### Computed shear modulus, density and bulk modulus in crystals of space group P-6m2

Each of the 9 crystals of space group P-6m2 below was calculated with PET-OMAD-S in UPET 0.3.1, and the table gives the resulting shear modulus, density and bulk modulus.

```
crystal	shear modulus (GPa)	density (g/cm³)	bulk modulus (GPa)
NbVN2	210.2	7.45	305
ZrHf3N4	150.6	12.39	241
Mo2AsN	122.0	9.24	254
TiAlWC	110.7	8.53	169
HfAlWC	106.4	11.58	170
ZrAlWC	99.8	8.89	161
ScTi7	38.4	4.55	98
ScTi6Ta	36.1	6.11	110
Cu2BiSb	31.8	9.62	80
```

In most cases a crystal whose shear modulus is higher than another's also has a bulk modulus that is higher. Compare ZrHf3N4 and Mo2AsN: the shear modulus is 150.6 GPa for ZrHf3N4 and 122.0 GPa for Mo2AsN, while the bulk modulus is 241 GPa and 254 GPa. So here the higher shear modulus goes with the lower bulk modulus. The mean shear modulus is 160.9 GPa for the 3 crystals that contain nitrogen and 70.5 GPa for those that do not.